# Calculated band gap, density of states near the Fermi level and mean nearest-neighbour distance of crystals of space group Pmn2_1

For 15 crystals of space group Pmn2_1 we tabulate the band gap, density of states near the Fermi level and mean nearest-neighbour distance. These are computed results, obtained with r2SCAN using VASP 6.6.1. Unlike the other columns, the mean atomic mass is fixed by the formula and was not computed.

| crystal | band gap (eV) | DOS within 0.2 eV of the Fermi level (states/eV per atom) | mean atomic mass (u) | mean nearest-neighbour distance (Å) |
|---|---|---|---|---|
| InPd2P | 0.00 | 0.259 | 89.7 | 2.51 |
| Ge2SnPb | 0.00 | 0.078 | 117.8 | 2.68 |
| TiNiGePb | 0.00 | 0.375 | 96.6 | 2.57 |
| TiPdSiGe | 0.00 | 0.305 | 63.8 | 2.54 |
| PdIrSi2 | 0.00 | 0.156 | 88.7 | 2.40 |
| InPd2Bi | 0.00 | 0.412 | 134.2 | 2.78 |
| VWN2 | 0.00 | 0.683 | 65.7 | 1.93 |
| CoIrSiGe | 0.00 | 0.533 | 88.0 | 2.35 |
| ZrNiSi2 | 0.00 | 0.275 | 51.5 | 2.45 |
| TiNiSi2 | 0.00 | 0.335 | 40.7 | 2.40 |
| InCoAuBi | 0.00 | 0.551 | 144.9 | 2.65 |
| HfPtGe2 | 0.00 | 0.348 | 129.7 | 2.62 |
| CoSbS | 0.00 | 0.073 | 70.9 | 2.35 |
| InPd2As | 0.00 | 0.278 | 100.6 | 2.59 |
| NbNCl | 0.00 | 0.346 | 47.5 | 2.07 |

- There is a tendency, rather than a strict rule, for a larger mean nearest-neighbour distance to accompany a higher mean atomic mass.
- One case running against this is TiNiSi2, whose mean nearest-neighbour distance (2.40 Å) exceeds that of VWN2 (1.93 Å) while its mean atomic mass (40.7 u) is lower than that of VWN2 (65.7 u).
- The largest mean nearest-neighbour distance in the table belongs to InPd2Bi, at 2.78 Å, and the smallest to VWN2, at 1.93 Å.